For 12 crystals that contain antimony, the formation energy and mean nearest-neighbour distance were computed with PBE using the unnamed code, and the results are collected in the following table. Unlike the other columns, the mean atomic mass is obtained directly from the composition.

```
crystal                    mean atomic mass (u)  formation energy (eV/atom)  mean nearest-neighbour distance (Å)
Mg6GaSb (P-6m2)                            42.2                     -0.1078                               3.0862
Na3SbSeS3 (R3m)                            45.7                     -0.7609                               2.6028
Ta2SbAsO8 (Pnn2)                           57.2                     -2.1698                               1.9164
GaPb2SbO6 (P4/mmm)                         70.2                     -1.2987                               2.1328
PbSbO3 (cubic perovskite)                  75.4                     -1.0887                               2.2870
Ni2CuSb (Heusler)                          75.7                     -0.0768                               2.5967
GaCoAgSb (Pmn2_1)                          89.6                      0.0689                               2.5330
AlGa3Sb4 (P-4m2)                           90.4                     -0.1609                               2.6907
GaInSbAs (P3m1)                            95.3                     -0.1837                               2.6371
BiSbTe2O2 (Cmmm)                          103.0                     -0.4778                               2.4780
CdAg4Sb2 (R-3m)                           112.5                      0.0690                               2.9297
TaNb3Sb4 (Cm)                             118.3                     -0.1131                               2.8043
```

When the crystals are compared in pairs, the one with the larger mean nearest-neighbour distance usually also has the higher formation energy. A counterexample is AlGa3Sb4, whose mean nearest-neighbour distance (2.6907 Å) is larger than that of GaCoAgSb (2.5330 Å) but whose formation energy (-0.1609 eV/atom) is lower than the value for GaCoAgSb (0.0689 eV/atom). A further exception is found for GaInSbAs and Ni2CuSb: GaInSbAs has the larger mean nearest-neighbour distance (2.6371 Å against 2.5967 Å), yet its formation energy is lower than that of Ni2CuSb (-0.1837 eV/atom against -0.0768 eV/atom). The mean nearest-neighbour distances range from 1.9164 Å for Ta2SbAsO8 to 3.0862 Å for Mg6GaSb.